The table below lists the formation energy and mean nearest-neighbour distance of 16 crystals of space group P-3m1, all calculated with PBE+D3(BJ) in VASP.

```
crystal     formation energy (eV/atom)  mean nearest-neighbour distance (Å)
Al2CuSiO6                      -2.1621                                 1.81
Na2VF6                         -2.8245                                 1.99
Al4SeS3                        -0.8470                                 2.35
TiNb2Se2S4                     -1.1255                                 2.48
ZnAg2SiSe4                     -0.0750                                 2.48
SiSn3S8                        -0.5178                                 2.52
TiWSe4                         -0.7578                                 2.54
Cu2Sb2S5                       -0.2258                                 2.55
Hf2SnS6                        -1.3065                                 2.55
NbWSe4                         -0.6903                                 2.56
HfSn4S10                       -0.7622                                 2.57
TiTaSe4                        -0.8940                                 2.58
Hf5Se8S2                       -1.4076                                 2.63
TiSn3Se6S2                     -0.5664                                 2.65
Sc3TeSe2                       -1.3519                                 2.69
TiSn3Te8                       -0.2355                                 2.93
```

Of all the crystals in the table, TiSn3Te8 has the largest mean nearest-neighbour distance, 2.93 Å, and Al2CuSiO6 the smallest, 1.81 Å. One looks in vain here for a clear link between the mean nearest-neighbour distance and the formation energy.